## The elastic constant C33, elastic constant C44 and formation energy of crystals of space group R3m

Calculations with PET-OMat-S in UPET gave the elastic constant C33, elastic constant C44 and formation energy of 12 crystals of space group R3m, which are collected in the table below.

| crystal | C33 (GPa) | C44 (GPa) | formation energy (eV/atom) |
|---|---|---|---|
| SrSbH | 38 | 21 | -0.544 |
| Si2Ge5C3 | 196 | 53 | 0.469 |
| Si4Ge4SnC | 153 | 38 | 0.303 |
| MnCdSe2 | 69 | 11 | -0.510 |
| Li2Cd2AsN | 120 | 30 | -0.155 |
| Ta2AlC | 300 | 127 | -0.547 |
| MgZn3Cd3Se7 | 89 | 17 | -0.730 |
| ZnBe3Se2S2 | 173 | 45 | -0.839 |
| Ga5B2N7 | 493 | 95 | -0.422 |
| HfWMoC2 | 401 | 116 | -0.269 |
| Cr2Pt2SnSb | 161 | 25 | -0.150 |
| K4BeAsP | 41 | 5 | -0.405 |

The formation energy ranged from -0.839 eV/atom for ZnBe3Se2S2 to 0.469 eV/atom for Si2Ge5C3. The elastic constant C33 and the formation energy did not appear to be related in any clear way for these crystals. The 3 crystals that contain selenium had a mean formation energy of -0.693 eV/atom, compared with -0.191 eV/atom for the others.